For 18 crystals of four elements, we calculated the elastic constant C12, Debye temperature and mean nearest-neighbour distance. The calculations used PET-MAD-S 1.6 and were carried out in UPET 0.3.1.

| crystal | structure | C12 (GPa) | elastic Debye temperature (K) | mean nearest-neighbour distance (Å) |
|---|---|---|---|---|
| Cs2LaAgCl6 | Fm-3m | 16.13 | 162 | 2.96 |
| Al2InAs2P | I-4m2 | 27.31 | 348 | 2.46 |
| AlB2PN2 | I-4m2 | 28.56 | 1107 | 1.78 |
| Zn3Cd2SeS4 | I-4m2 | 33.69 | 263 | 2.42 |
| Al3Ga2InSb6 | P31m | 34.27 | 250 | 2.68 |
| NaSc2AgSe4 | P4/mmm | 39.55 | 350 | 2.72 |
| Be2SiSnAs4 | I-4 | 45.75 | 388 | 2.32 |
| Al3Ga2AsP4 | R3m | 45.95 | 447 | 2.37 |
| CaZrAg2Pb2 | P-62m | 46.71 | 194 | 2.94 |
| MgCu2GeSe4 | I-42m | 52.60 | 250 | 2.43 |
| Zn6BeHgS8 | P3m1 | 53.98 | 326 | 2.30 |
| LaCd2Ru2B | P4/mmm | 71.46 | 318 | 2.46 |
| LiInPtSn | F-43m | 86.18 | 167 | 2.86 |
| ZrHfSiN | R3m | 96.15 | 425 | 2.38 |
| Zr4HfCN4 | R3m | 107.85 | 591 | 2.28 |
| VInPb2O6 | P4/mmm | 118.77 | 328 | 2.10 |
| Zr2HfTa2N5 | R-3m | 151.53 | 458 | 2.23 |
| TiTa2W2C5 | I4/mmm | 279.38 | 538 | 2.16 |

At the top of the Debye temperature scale sits AlB2PN2, with 1107 K. At the bottom sits Cs2LaAgCl6, with 162 K. There is a clear tendency here. The mean nearest-neighbour distance is usually smaller when the Debye temperature is higher.

NaSc2AgSe4 and Zn3Cd2SeS4 break the pattern. The Debye temperature of NaSc2AgSe4, 350 K, is higher than the 263 K of Zn3Cd2SeS4. Even so, its mean nearest-neighbour distance is larger: 2.72 Å against 2.42 Å. On average, the Debye temperature is 645 K for the 4 crystals that contain nitrogen. For the rest, it is 309 K.